Below are the maximum shift of a host atom, outward shift of the neighbours and defect formation energy of 15 point defects in crystals that contain aluminium. They were calculated with SevenNet-l3i5+D3(BJ). The program was SevenNet.

```json
[
  {"crystal": "SrAlGeH", "crystal structure": "P3m1", "defect": "Al vacancy, cell of 35 atoms", "max. shift of a host atom (Å)": 1.020, "mean outward shift of neighbours (Å)": 1.020, "defect formation energy (eV)": 1.038},
  {"crystal": "AlCl3", "crystal structure": "C2/m", "defect": "Cl vacancy (site 2 of 2), +2.4% biaxial strain in the (001) plane, cell of 31 atoms", "max. shift of a host atom (Å)": 0.429, "mean outward shift of neighbours (Å)": 0.323, "defect formation energy (eV)": 2.559},
  {"crystal": "AlGaAg2S4", "crystal structure": "I-4", "defect": "Ag-on-S antisite, cell of 32 atoms", "max. shift of a host atom (Å)": 0.835, "mean outward shift of neighbours (Å)": 0.193, "defect formation energy (eV)": 3.031},
  {"crystal": "AlGaIn3N5", "crystal structure": "R3m", "defect": "N vacancy (site 3 of 5), cell of 29 atoms", "max. shift of a host atom (Å)": 0.310, "mean outward shift of neighbours (Å)": 0.162, "defect formation energy (eV)": 4.447},
  {"crystal": "Al2O3", "crystal structure": "R-3", "defect": "Al vacancy (site 1 of 3), cell of 39 atoms", "max. shift of a host atom (Å)": 0.126, "mean outward shift of neighbours (Å)": 0.124, "defect formation energy (eV)": 11.954},
  {"crystal": "Al2AsP", "crystal structure": "P-4m2", "defect": "Al-on-As antisite, cell of 32 atoms", "max. shift of a host atom (Å)": 0.106, "mean outward shift of neighbours (Å)": 0.096, "defect formation energy (eV)": 3.215},
  {"crystal": "AlCuO2", "crystal structure": "P6_3/mmc", "defect": "Cu vacancy, cell of 31 atoms", "max. shift of a host atom (Å)": 0.042, "mean outward shift of neighbours (Å)": 0.022, "defect formation energy (eV)": 1.050},
  {"crystal": "GaAlN2", "crystal structure": "P4/mmm", "defect": "N vacancy (next to 4 Al and 2 Ga), +0.8% biaxial strain in the (001) plane, cell of 31 atoms", "max. shift of a host atom (Å)": 0.763, "mean outward shift of neighbours (Å)": -0.043, "defect formation energy (eV)": 4.043},
  {"crystal": "AlGaInN3", "crystal structure": "P3m1", "defect": "Al-on-Ga antisite (site 1 of 2), cell of 36 atoms", "max. shift of a host atom (Å)": 0.058, "mean outward shift of neighbours (Å)": -0.057, "defect formation energy (eV)": -1.739},
  {"crystal": "AlIn3P4", "crystal structure": "P-43m", "defect": "Al-on-In antisite, cell of 32 atoms", "max. shift of a host atom (Å)": 0.146, "mean outward shift of neighbours (Å)": -0.146, "defect formation energy (eV)": -0.747},
  {"crystal": "AlIn4Sb2P3", "crystal structure": "R3m", "defect": "Al-on-In antisite (site 2 of 4), cell of 30 atoms", "max. shift of a host atom (Å)": 0.187, "mean outward shift of neighbours (Å)": -0.169, "defect formation energy (eV)": -0.504},
  {"crystal": "InAlN2", "crystal structure": "P3m1", "defect": "Al-on-In antisite, cell of 36 atoms", "max. shift of a host atom (Å)": 0.231, "mean outward shift of neighbours (Å)": -0.205, "defect formation energy (eV)": -3.306},
  {"crystal": "AlP", "crystal structure": "zinc blende", "defect": "Al vacancy, cell of 53 atoms", "max. shift of a host atom (Å)": 0.259, "mean outward shift of neighbours (Å)": -0.259, "defect formation energy (eV)": 2.096},
  {"crystal": "AlGaIn2O6", "crystal structure": "Cm", "defect": "O vacancy (next to 3 In), cell of 29 atoms", "max. shift of a host atom (Å)": 0.499, "mean outward shift of neighbours (Å)": -0.361, "defect formation energy (eV)": 2.614},
  {"crystal": "LaYAl2O6", "crystal structure": "R32", "defect": "Al-on-La antisite, cell of 40 atoms", "max. shift of a host atom (Å)": 0.497, "mean outward shift of neighbours (Å)": -0.497, "defect formation energy (eV)": 4.776}
]
```

The outward shift of the neighbours does not follow the defect formation energy in any clear way here. The Al vacancy in SrAlGeH has the largest outward shift of the neighbours in the table, at 1.020 Å. The Al-on-La antisite in LaYAl2O6 has the smallest, at -0.497 Å. The Al vacancy in SrAlGeH and the Cu vacancy in AlCuO2 have nearly the same defect formation energy, 1.038 eV and 1.050 eV. Their outward shift of the neighbours differs clearly, with 1.020 Å against 0.022 Å.